## Crystals that contain boron and their calculated density of states near the Fermi level, volume per atom and density

The table gives the density of states near the Fermi level, volume per atom and density calculated for 9 crystals that contain boron. The calculations were performed with Quantum ESPRESSO 7.5 at the PBE level. Unlike the other columns, the mean atomic mass is determined by the composition alone and was not calculated.

| crystal | structure | DOS within 0.2 eV of the Fermi level (states/eV per atom) | mean atomic mass (u) | volume per atom (Å³) | density (g/cm³) |
|---|---|---|---|---|---|
| In2BAs3 | P3m1 | 0.068 | 77.5 | 24.3 | 5.303 |
| GaBSb2 | R3m | 0.056 | 81.0 | 23.9 | 5.625 |
| InBAs2 | R3m | 0.114 | 68.9 | 21.3 | 5.368 |
| Pd5B | I4/mmm | 0.719 | 90.5 | 14.3 | 10.482 |
| Zr3VB4 | Pm | 0.612 | 46.0 | 12.5 | 6.111 |
| Mo3B2 | P4/mbm | 0.542 | 61.9 | 11.5 | 8.961 |
| TiB | Pnma | 0.508 | 29.3 | 10.7 | 4.573 |
| Ni6Si2B | P-62m | 0.450 | 46.6 | 10.3 | 7.485 |
| FeCoB2 | I-4m2 | 0.493 | 34.1 | 7.9 | 7.125 |

The smallest volume per atom is obtained for FeCoB2, with 7.9 Å³, and the largest for In2BAs3, with 24.3 Å³. A larger volume per atom is generally accompanied by a higher mean atomic mass, although the trend is not strict. This tendency does not hold for In2BAs3 and Pd5B. Although In2BAs3 has the larger volume per atom of the two (24.3 Å³ against 14.3 Å³), its mean atomic mass, 77.5 u, is lower than that of Pd5B, 90.5 u.